# Calculated bulk modulus, formation energy, transverse speed of sound and mean nearest-neighbour distance of crystals of four elements

This exercise uses calculated data for 19 crystals of four elements. The table gives bulk modulus, formation energy, transverse speed of sound and mean nearest-neighbour distance, obtained with PET-OMAD-S in UPET 0.3.1.

| crystal | structure | bulk modulus (GPa) | formation energy (eV/atom) | transverse speed of sound (km/s) | mean nearest-neighbour distance (Å) |
|---|---|---|---|---|---|
| TaNb4CN4 | Amm2 | 294.41 | -1.157 | 4.4 | 2.213 |
| Hf2Ta2NbC5 | Imm2 | 269.07 | -0.845 | 3.6 | 2.231 |
| ZrHfNbN3 | P3m1 | 259.40 | -1.700 | 3.8 | 2.218 |
| ScAl2InN4 | P2/m | 218.96 | -1.069 | 5.0 | 2.107 |
| Y2Sc4InN7 | Cm | 182.64 | -1.667 | 4.7 | 2.248 |
| Y2Sc2AlN5 | C2/m | 175.94 | -1.711 | 4.9 | 2.182 |
| LiCuB2C2 | Imm2 | 161.93 | -0.080 | 4.5 | 1.751 |
| Sc2AlGaN4 | P3m1 | 158.09 | -1.338 | 3.9 | 1.962 |
| ZrWSi2Ge2 | Amm2 | 155.58 | -0.303 | 3.3 | 2.719 |
| Al2BAsP2 | Imm2 | 94.43 | -0.329 | 4.2 | 2.126 |
| LuSc3Au4Sn4 | P-43m | 93.04 | -0.819 | 2.1 | 2.784 |
| ZrSi3Ge3C | P3m1 | 92.90 | 0.000 | 3.0 | 2.229 |
| SrZnPdSi2 | I-4m2 | 88.59 | -0.598 | 3.0 | 2.606 |
| HfSi5Ge5C | Cm | 87.90 | 0.056 | 2.7 | 2.242 |
| In4SbAsP2 | I-42m | 53.63 | -0.145 | 2.2 | 2.608 |
| Al2In2Sb3P | R3m | 50.16 | -0.108 | 2.1 | 2.610 |
| LiIn3As2Se2 | P-4m2 | 40.30 | -0.512 | 1.9 | 2.589 |
| ZnAl4CdSe8 | C2 | 38.20 | -0.778 | 2.2 | 2.422 |
| CdSnBiSb | R3m | 36.56 | 0.054 | 1.2 | 2.815 |

Of all the crystals, HfSi5Ge5C has the highest formation energy, with 0.056 eV/atom. At the other end stands Y2Sc2AlN5, with -1.711 eV/atom. The bulk modulus and the formation energy are roughly opposed here. A higher bulk modulus generally comes with a lower formation energy. LiCuB2C2 and ZnAl4CdSe8 run against this tendency. Although LiCuB2C2 has the higher bulk modulus (161.93 GPa, compared with 38.20 GPa for ZnAl4CdSe8), its formation energy of -0.080 eV/atom is higher than the -0.778 eV/atom of ZnAl4CdSe8. We find the same kind of exception for ZrSi3Ge3C and LiIn3As2Se2. Here ZrSi3Ge3C has the higher bulk modulus, 92.90 GPa compared with 40.30 GPa. Its formation energy should then follow the tendency. Instead, the formation energy of ZrSi3Ge3C is higher, at 0.000 eV/atom compared with -0.512 eV/atom for LiIn3As2Se2. Take LuSc3Au4Sn4 (bulk modulus 93.04 GPa) and ZrSi3Ge3C (bulk modulus 92.90 GPa). These values are close. The formation energies, -0.819 eV/atom and 0.000 eV/atom, are not. Consider only the 6 crystals that contain nitrogen. Their mean formation energy comes to -1.440 eV/atom. The remaining crystals give a mean of -0.339 eV/atom.